### Outward shift of the neighbours, gap between filled and empty levels and maximum shift of a host atom of oxygen vacancies

This table holds outward shift of the neighbours, gap between filled and empty levels and maximum shift of a host atom for 6 oxygen vacancies, each obtained from r2SCAN+rVV10 calculations run in VASP 6.6.1.

```
crystal  crystal structure                                      defect  mean outward shift of neighbours (Å)  gap between filled and empty levels (eV)  max. shift of a host atom (Å)
GeSnO2              P4/nmm  O vacancy (next to 4 Ge), cell of 31 atoms                                   0.0                                       0.2                          0.077
GeO                 P4/nmm                 O vacancy, cell of 31 atoms                                  -0.1                                       0.4                          0.072
CrClO                 Pmmn                 O vacancy, cell of 23 atoms                                   0.0                                       0.9                          0.060
NiH2O2               P-3m1                 O vacancy, cell of 44 atoms                                  -1.1                                       2.0                          1.056
CdH2O2               P-3m1                 O vacancy, cell of 29 atoms                                  -1.2                                       3.0                          1.169
MgO              rock salt                 O vacancy, cell of 31 atoms                                   0.0                                       3.8                          0.011
```

The outward shift of the neighbours and the maximum shift of a host atom tend to move in opposite directions across the table. The O vacancy in GeSnO2 and the O vacancy in GeO go against this: the O vacancy in GeSnO2 has the larger outward shift of the neighbours (0.0 Å against -0.1 Å), yet its maximum shift of a host atom is larger, 0.077 Å against 0.072 Å. The O vacancy in CdH2O2 has the largest maximum shift of a host atom in the table, 1.169 Å, and the O vacancy in MgO the smallest, 0.011 Å.